# Longitudinal speed of sound, density, volume per atom and formation energy of crystals that contain antimony from calculation

Here you find 15 crystals that contain antimony with their longitudinal speed of sound, density, volume per atom and formation energy, each calculated with MACE-MPA-0 in MACE.

| crystal | structure | longitudinal speed of sound (km/s) | density (g/cm³) | volume per atom (Å³) | formation energy (eV/atom) |
|---|---|---|---|---|---|
| B12SbP | R3m | 9.8 | 3.42 | 9.8 | -0.044 |
| Ga6SbAs2P3 | Pm | 5.0 | 4.69 | 23.1 | -0.335 |
| Al2GaSb3As4P2 | Cm | 4.1 | 4.79 | 24.6 | -0.106 |
| Ca8Bi3SbO2 | Amm2 | 4.2 | 4.81 | 27.1 | -1.578 |
| AlGa2InSbAs3 | Cm | 4.3 | 4.92 | 26.5 | -0.288 |
| In3SbP2 | Imm2 | 4.1 | 5.00 | 29.3 | -0.177 |
| GaIn3Sb2P2 | Amm2 | 3.9 | 5.03 | 29.7 | -0.151 |
| GaIn2Sb2P | Imm2 | 3.9 | 5.21 | 30.5 | -0.143 |
| ZnCdSn2Sb4 | Aem2 | 3.1 | 5.48 | 34.2 | -0.026 |
| Cs2NbSbO6 | Fm-3m | 6.3 | 6.59 | 14.5 | -1.874 |
| TaBi2SbO8 | Immm | 5.3 | 8.00 | 14.7 | -1.865 |
| Nb2SbC | P6_3/mmc | 6.0 | 8.24 | 16.1 | -0.463 |
| La3Rh3SnSb2 | Amm2 | 4.0 | 8.62 | 23.3 | -0.957 |
| Ru3Sb | Pmmn | 5.2 | 11.80 | 15.0 | 0.126 |
| NiReSb | half-Heusler | 4.1 | 12.01 | 16.9 | 0.621 |

The longitudinal speed of sound and the volume per atom mostly move in opposite directions: where the longitudinal speed of sound is higher, the volume per atom is usually smaller. The tendency breaks for Ca8Bi3SbO2 and La3Rh3SnSb2. With 4.2 km/s against 4.0 km/s, the longitudinal speed of sound of Ca8Bi3SbO2 is higher, yet its volume per atom (27.1 Å³) is larger than that of La3Rh3SnSb2 (23.3 Å³).

AlGa2InSbAs3 likewise departs from the pattern when you set it beside NiReSb. Its longitudinal speed of sound is higher (4.3 km/s versus 4.1 km/s), but its volume per atom is larger, with 26.5 Å³ against 16.9 Å³. The longitudinal speed of sound is highest for B12SbP, at 9.8 km/s, and lowest for ZnCdSn2Sb4, at 3.1 km/s.